**Table of mean nearest-neighbour distance and density for crystals of space group P4/mmm that contain iridium**

The table below lists the mean nearest-neighbour distance and density of 6 crystals of space group P4/mmm that contain iridium, calculated with RPBE in SIESTA. Unlike the other columns, the mean atomic mass is derived from the formula rather than from the calculations.

```
crystal,mean nearest-neighbour distance (Å),density (g/cm³),mean atomic mass (u)
IrW,2.786,20.4,188
NiIr,2.620,16.0,125
FeNiIr2,2.632,15.7,125
Nb4Cu3Ir,2.782,10.0,94
Zr4Cu3Ir,2.854,8.6,93
Al2Ir,2.580,7.8,82
```

Of the crystals listed, Zr4Cu3Ir has the largest mean nearest-neighbour distance, at 2.854 Å, and Al2Ir has the smallest, at 2.580 Å. Knowing the mean atomic mass of a crystal in this table gives little indication of its mean nearest-neighbour distance.